Maximum zone-centre phonon frequency without LO shift, shear modulus and elastic constant C13 computed for crystals of space group P4/nmm

For 19 crystals of space group P4/nmm, the maximum zone-centre phonon frequency without LO shift, shear modulus and elastic constant C13 were calculated with PET-OMat-S in UPET 0.3.1 and are given in the table.

```
crystal     max. phonon at Γ, no LO shift (cm⁻¹)  shear modulus (GPa)  C13 (GPa)
TaPt                                       186.0                81.50        164
CoRu                                       238.2               129.15        160
TaRuN                                      577.9               161.26        159
AlFe2Co4Ge                                 352.4                81.86        158
CoRuAs                                     309.4                77.65        145
CoPdGe                                     286.7                46.76        140
NiPd2IrGe2                                 276.5                31.85        139
TiCuMo                                     282.5                75.91        107
HfMnP                                      369.3               118.41        104
SmCoPF                                     374.1                76.02         97
Cr4GaIn                                    298.2                77.34         79
ZrAl2Cu                                    320.3                51.48         70
MnZnGe                                     267.2                50.55         60
InBi                                       128.8                11.22         33
HfBrCl                                     241.6                59.12         31
BaClF                                      269.8                18.04         31
NaTiAs                                     290.9                20.15         26
LiMgSb                                     350.2                17.03         24
ZrBrCl                                     223.7                37.79         15
```

- Where the shear modulus is higher, the elastic constant C13 is usually higher too.
- This does not hold for Cr4GaIn and CoPdGe. The shear modulus of Cr4GaIn is higher, 77.34 GPa against 46.76 GPa, while its elastic constant C13 is lower, 79 GPa against 140 GPa.
- For CoRuAs and Cr4GaIn, the shear modulus is almost the same (77.65 GPa, 77.34 GPa), whereas the elastic constant C13 is clearly different (145 GPa, 79 GPa).
- A shear modulus of 161.26 GPa is calculated for TaRuN, the highest value in the table. The lowest, 11.22 GPa, belongs to InBi.